We ran r2SCAN+rVV10 calculations in the unnamed plane-wave code for 7 crystals that contain platinum, and the table shows the resulting volume per atom and density. The mean atomic mass column needs no calculation of its own, since the formula fixes it.

```
crystal,mean atomic mass (u),volume per atom (Å³),density (g/cm³)
TiPt (CsCl type),121,15.639,12.90
ZrPt (CsCl type),143,18.488,12.86
PdPtSiGe (Pmn2_1),101,15.469,10.79
TaPtSe4 (P2/m),115,22.798,8.40
PtSnSe4 (P-3m1),105,23.830,7.31
Al3Pt (P6_3/mmc),69,15.671,7.31
K2PtC2 (P-3m1),59,23.210,4.25
```

At the upper end of the density range is TiPt, with 12.90 g/cm³. At the lower end is K2PtC2, with 4.25 g/cm³. As a rule of thumb for this set, the higher the density, the higher the mean atomic mass, with some exceptions. An example that goes the other way: the density of TiPt (12.90 g/cm³) is higher than that of ZrPt (12.86 g/cm³), and still TiPt has a lower mean atomic mass, 121 u compared with 143 u.